Data on surface energy and mean nearest-neighbour distance for films that contain ruthenium

Covered here: 15 films that contain ruthenium, each with its surface energy and mean nearest-neighbour distance as calculated by PBE in VASP.

```
crystal         crystal structure    film  surface energy (J/m²)  mean nearest-neighbour distance (Å)
HfRu(110)               CsCl type   9.2 Å                    2.3                               2.7322
TiNbRu2(110)              Heusler   8.9 Å                    2.1                               2.6233
RuMo(11-20)                  R-3m   8.3 Å                    2.5                               2.5944
RuSb2(100)                   Pnnm   9.0 Å                    1.6                               2.5922
IrRu(11-20)                  R-3m   5.4 Å                    2.9                               2.5572
NiRu(110)                  P4/mmm   9.2 Å                    2.5                               2.5291
Al4CuRu(100)                 I422   9.0 Å                    1.6                               2.5223
Al2NiRu(110)               P4/mmm   8.5 Å                    1.9                               2.5062
Ru2Sb2TeS(001)               P2_1  18.0 Å                    1.4                               2.4809
RuTeSe(100)                Pmn2_1   7.9 Å                    1.0                               2.4586
RuAs4(010)                 P2_1/c   7.6 Å                    1.1                               2.4401
LuRuS2(11-20)                R-3m   3.9 Å                    0.8                               2.4199
Ni2RuSi6(110)                Immm   9.5 Å                    1.2                               2.3487
MgRuN2(11-20)                 R3m   4.9 Å                    0.7                               1.8968
VRuO4(010)                   Cmmm  10.0 Å                    0.8                               1.8810
```

Values of mean nearest-neighbour distance range from 1.8810 Å for VRuO4(010) up to 2.7322 Å for HfRu(110). As a rule, though not always, the entries with a higher surface energy also show a larger mean nearest-neighbour distance. Consider IrRu(11-20) and HfRu(110). Although the surface energy of IrRu(11-20) is higher (2.9 J/m² against 2.3 J/m²), its mean nearest-neighbour distance is smaller: 2.5572 Å against 2.7322 Å.